# Crystals of space group Cm that contain phosphorus: density and mean nearest-neighbour distance

This table gives calculated density and mean nearest-neighbour distance of 9 crystals of space group Cm that contain phosphorus. The calculations were done with MACE-MPA-0 in MACE 0.3.16.

| crystal | density (g/cm³) | mean nearest-neighbour distance (Å) |
|---|---|---|
| Al3Ga4P3N4 | 4.106 | 2.035 |
| YAl3P3N | 2.898 | 2.188 |
| Al2Ga3InP6 | 3.580 | 2.394 |
| AlGa3As2P2 | 4.197 | 2.405 |
| AlGaAsP | 3.804 | 2.414 |
| Ga3InSb2AsP | 5.121 | 2.512 |
| Ga3In3As5P | 5.055 | 2.523 |
| Ga4Sb3P | 5.128 | 2.527 |
| Ga3InSb3P | 5.159 | 2.563 |

The density ranges from 2.898 g/cm³ for YAl3P3N to 5.159 g/cm³ for Ga3InSb3P. Density and mean nearest-neighbour distance mostly change together, with higher densities going along with larger mean nearest-neighbour distances. The trend does not always hold. Al3Ga4P3N4 has a higher density than Al2Ga3InP6 (4.106 g/cm³ against 3.580 g/cm³), yet its mean nearest-neighbour distance is smaller: 2.035 Å compared with 2.394 Å.